**Silicon-doped crystals, calculated maximum atomic spin moment and density of states near the Fermi level**

The table lists maximum atomic spin moment and density of states near the Fermi level for 6 silicon-doped crystals, calculated with r2SCAN in VASP.

```json
[
  {"crystal": "Fe6Ge2B", "crystal structure": "P-62m", "defect": "Si-doped, cell of 27 atoms", "max. spin moment of an atom (μB)": 2.513, "DOS within 0.4 eV of the Fermi level (states/eV per atom)": 0.448},
  {"crystal": "TiAlCo2", "crystal structure": "Heusler", "defect": "Si-doped, cell of 32 atoms", "max. spin moment of an atom (μB)": 0.865, "DOS within 0.4 eV of the Fermi level (states/eV per atom)": 0.330},
  {"crystal": "Al3CoCuIr", "crystal structure": "P4mm", "defect": "Si-doped, cell of 24 atoms", "max. spin moment of an atom (μB)": 0.808, "DOS within 0.4 eV of the Fermi level (states/eV per atom)": 0.213},
  {"crystal": "VO2", "crystal structure": "P4_2/mnm", "defect": "Si-doped, cell of 24 atoms", "max. spin moment of an atom (μB)": 1.801, "DOS within 0.4 eV of the Fermi level (states/eV per atom)": 0.361},
  {"crystal": "TaAlCo2", "crystal structure": "Heusler", "defect": "Si-doped, cell of 32 atoms", "max. spin moment of an atom (μB)": 1.213, "DOS within 0.4 eV of the Fermi level (states/eV per atom)": 0.180},
  {"crystal": "GaFe", "crystal structure": "CsCl type", "defect": "Si-doped, cell of 32 atoms", "max. spin moment of an atom (μB)": 2.400, "DOS within 0.4 eV of the Fermi level (states/eV per atom)": 0.881}
]
```

The density of states near the Fermi level is highest for Si-doped GaFe, at 0.881 states/eV per atom, and lowest for Si-doped TaAlCo2, at 0.180 states/eV per atom. Crystals with a higher density of states near the Fermi level mostly have a larger maximum atomic spin moment. The trend does not hold for Si-doped TiAlCo2 and Si-doped TaAlCo2. With 0.330 states/eV per atom against 0.180 states/eV per atom, the density of states near the Fermi level of Si-doped TiAlCo2 is higher, while its maximum atomic spin moment, 0.865 μB against 1.213 μB, is smaller. The 3 crystals that contain aluminium have a mean density of states near the Fermi level of 0.241 states/eV per atom, the others one of 0.563 states/eV per atom.